**Formation energy and density of crystals of three elements**

For 9 crystals of three elements, the formation energy and density were calculated with MACE-MPA-0+D3(BJ) using MACE 0.3.16. The results are collected in the following table.

| crystal | structure | formation energy (eV/atom) | density (g/cm³) |
|---|---|---|---|
| WMoSe4 | Pmma | -0.6520 | 8.00 |
| Cu7AuO4 | P2/m | -0.3487 | 7.40 |
| Hg2SO4 | P2/c | -1.1519 | 6.80 |
| Zn5Te3Se2 | Cm | -0.4909 | 5.53 |
| MgZn5O6 | R3 | -1.7888 | 5.12 |
| Al2TeO6 | P-42_1m | -2.2284 | 5.06 |
| MgZn2O3 | P3m1 | -1.9992 | 4.66 |
| SiGeO4 | C2 | -2.3771 | 2.94 |
| Si3SnO8 | P3m1 | -2.4885 | 2.33 |

The crystals Cu7AuO4 and Si3SnO8 mark the two ends of the range in formation energy, with -0.3487 eV/atom and -2.4885 eV/atom, respectively. Crystals with a higher formation energy tend to have a higher density as well, although the relation is not strict. The trend does not hold for all pairs. The formation energy of Cu7AuO4 is higher than that of WMoSe4 (-0.3487 eV/atom against -0.6520 eV/atom), but its density is lower (7.40 g/cm³ against 8.00 g/cm³).